The following table gathers calculated elastic constant C33, transverse speed of sound and longitudinal speed of sound for 8 crystals of two elements. The calculations were performed in SIESTA at the vdW-DF-cx level.

| crystal | structure | C33 (GPa) | transverse speed of sound (km/s) | longitudinal speed of sound (km/s) |
|---|---|---|---|---|
| GeS2 | I-42d | 52.2 | 2.3 | 3.839 |
| ZrO2 | P4_2/nmc | 349.5 | 3.7 | 7.197 |
| CaAl2 | P6/mmm | 50.3 | 4.3 | 6.747 |
| TiO2 | rutile | 489.4 | 4.8 | 9.173 |
| MgSe | wurtzite | 65.5 | 2.1 | 4.508 |
| ZnS | P6_3mc | 127.9 | 2.4 | 5.098 |
| Si3Sn | P-4m2 | 115.9 | 3.5 | 6.069 |
| AlN | wurtzite | 359.4 | 6.1 | 10.556 |

The extremes of elastic constant C33 are found in TiO2 (489.4 GPa) and CaAl2 (50.3 GPa). The elastic constant C33 and the longitudinal speed of sound broadly rise together: where the one is higher, the other is usually higher as well. The tendency does not hold for MgSe and CaAl2. Although the elastic constant C33 of MgSe is higher (65.5 GPa as against 50.3 GPa), its longitudinal speed of sound of 4.508 km/s is lower than the 6.747 km/s of CaAl2.